**Overview of films with (110) faces with calculated electron affinity and minimum direct gap**

The values in this table come from r2SCAN calculations in VASP 6.6.1 and cover the electron affinity and minimum direct gap of 16 films with (110) faces.

```
crystal        crystal structure             film  electron affinity (eV)  minimum direct gap (eV)
AlCuS2(110)                I-42d            3.7 Å                    2.99                     3.19
HgCdTe2(110)              Pmc2_1            8.0 Å                    4.00                     1.33
K2NaAlF6(110)              Fm-3m            5.7 Å                    1.41                     6.34
Cd2TeSe(110)              Pmn2_1            8.0 Å                    4.32                     1.31
BeS(110)             zinc blende            5.2 Å                    4.02                     3.04
SrCaOsH6(110)              F-43m           10.4 Å                    1.74                     2.31
GaP(110)             zinc blende            9.6 Å                    4.30                     1.94
ZrCoSb(110)         half-Heusler            4.3 Å                    3.62                     0.40
BAs(110)             zinc blende           16.9 Å                    4.72                     1.80
HgTe(110)            zinc blende           13.8 Å                    4.49                     0.59
SiC(110)             zinc blende  9.2 Å, H-capped                    2.86                     2.41
BSb(110)             zinc blende            3.7 Å                    4.06                     1.92
Zn2CdS3(110)              Cmc2_1            5.8 Å                    3.47                     2.79
KCl(110)               rock salt           13.3 Å                    0.92                     5.15
C(110)                   diamond  3.8 Å, H-capped                    0.70                     3.21
ZrO2(110)               I4_1/amd            7.1 Å                    2.36                     3.76
```

A larger minimum direct gap tends to go with a smaller electron affinity in this table. The tendency does not hold between GaP(110) and ZrCoSb(110): the minimum direct gap is 1.94 eV for GaP(110) and 0.40 eV for ZrCoSb(110), but the electron affinity is 4.30 eV for GaP(110) and 3.62 eV for ZrCoSb(110), so GaP(110) has the larger electron affinity. AlCuS2(110) and C(110) have nearly the same minimum direct gap (3.19 eV and 3.21 eV) but clearly different values of the electron affinity (2.99 eV and 0.70 eV). The electron affinity ranges from 0.70 eV for C(110) to 4.72 eV for BAs(110). The 3 crystals that contain tellurium have a mean electron affinity of 4.27 eV, the others a mean of 2.86 eV.